**The net spin moment per atom and density of states near the Fermi level of crystals that contain aluminium**

We calculated the net spin moment per atom and density of states near the Fermi level of 9 crystals that contain aluminium with PBE in CP2K, and the results are listed below.

| crystal | net moment per atom (μB) | DOS within 0.2 eV of the Fermi level (states/eV per atom) |
|---|---|---|
| TiNbAl4 (F222) | 0.09 | 1.0 |
| AlCo (Pmmn) | 0.11 | 0.9 |
| TiAl4Mo (F222) | 0.16 | 0.9 |
| Al2CoNi (Cmcm) | 0.17 | 0.6 |
| Al4CoNi2Ru (R-3m) | 0.18 | 0.4 |
| Al2Co (CdI2 type) | 0.20 | 0.6 |
| Al3Co2Ni (P-3m1) | 0.22 | 0.4 |
| MnAl3O6 (R3) | 0.40 | 0.4 |
| La2MnAlO6 (R-3) | 0.40 | 0.3 |

The density of states near the Fermi level and the net spin moment per atom mostly pull in opposite directions here: a higher density of states near the Fermi level usually comes with a smaller net spin moment per atom. Not all crystals follow this pattern. The density of states near the Fermi level is higher for Al2Co (0.6 states/eV per atom) than for Al4CoNi2Ru (0.4 states/eV per atom), whereas the net spin moment per atom of Al2Co (0.20 μB) is larger than that of Al4CoNi2Ru (0.18 μB).